Calculations with WC, performed in SIESTA, provide the ionisation energy, electron affinity and band gap of the 9 films with (11-20) faces gathered in the following table. The crystal structures entering these calculations had been relaxed with PBEsol in a prior step.

```
crystal             crystal structure                     film  ionisation energy (eV)  electron affinity (eV)  band gap (eV)
SnPb4TeSe4(11-20)                 R3m                    4.3 Å                    4.64                    3.28           1.36
GaAs(11-20)                  wurtzite                    8.0 Å                    5.17                    3.70           1.47
Tl3AsSe3(11-20)                   R3m                    9.8 Å                    4.58                    3.50           1.08
K3Na2Bi5S10(11-20)                  –  10 Å, Na at the surface                    4.69                    3.61           1.08
Rb2K3Bi5S10(11-20)                  –  10 Å, Rb at the surface                    3.99                    2.79           1.20
SiGe2Sn(11-20)                    R3m          4.1 Å, H-capped                    4.93                    2.96           1.97
ScAlN2(11-20)                    R-3m                    7.6 Å                    3.50                    2.90           0.60
Li3AgPCl(11-20)                   R3m                    7.1 Å                    4.26                    2.43           1.83
LiTaO3(11-20)                     R3c                   10.3 Å                    6.72                    3.36           3.36
```

Crystals with a larger band gap tend to have a higher ionisation energy as well. Not every pair follows this pattern. Although Li3AgPCl(11-20) has a larger band gap than K3Na2Bi5S10(11-20), 1.83 eV versus 1.08 eV, its ionisation energy of 4.26 eV is lower than that of K3Na2Bi5S10(11-20), which is 4.69 eV. In terms of band gap, the table spans from ScAlN2(11-20), at 0.60 eV, up to LiTaO3(11-20), at 3.36 eV.